This table gives distance to the site's neighbours, maximum gap near the Fermi level and change in volume per atom for 8 tin-doped crystals. None of these values are measured. They come from PBE calculations carried out in GPAW.

```
crystal	crystal structure	defect	mean distance to neighbours (Å)	max. gap near the Fermi level (eV)	change in volume (%)
ZrHfSi2S2	P4mm	Sn-doped, cell of 24 atoms	2.862	0.245	2.66
AlGa2As3	Cm	Sn-doped, cell of 24 atoms	2.662	0.256	3.23
GaAlAs2	I-4m2	Sn-doped, cell of 32 atoms	2.667	0.482	2.45
B2SbAs	P-4m2	Sn-doped, cell of 32 atoms	2.283	0.812	1.54
SiGe	zinc blende	Sn-doped, cell of 32 atoms	2.570	0.604	1.52
Si	C2/m	Sn-doped, cell of 32 atoms	2.595	0.381	1.94
Al2AsP	P-4m2	Sn-doped, cell of 32 atoms	2.611	0.676	1.77
Al2InN3	Cmc2_1	Sn-doped, cell of 24 atoms	2.144	1.387	0.88
```

The change in volume per atom and the distance to the site's neighbours tend to go together in this table: a larger change in volume per atom usually comes with a larger distance to the site's neighbours. Compare Sn-doped AlGa2As3 with Sn-doped ZrHfSi2S2. Although Sn-doped AlGa2As3 has the larger change in volume per atom (3.23 % versus 2.66 %), its distance to the site's neighbours of 2.662 Å is smaller than the 2.862 Å of Sn-doped ZrHfSi2S2.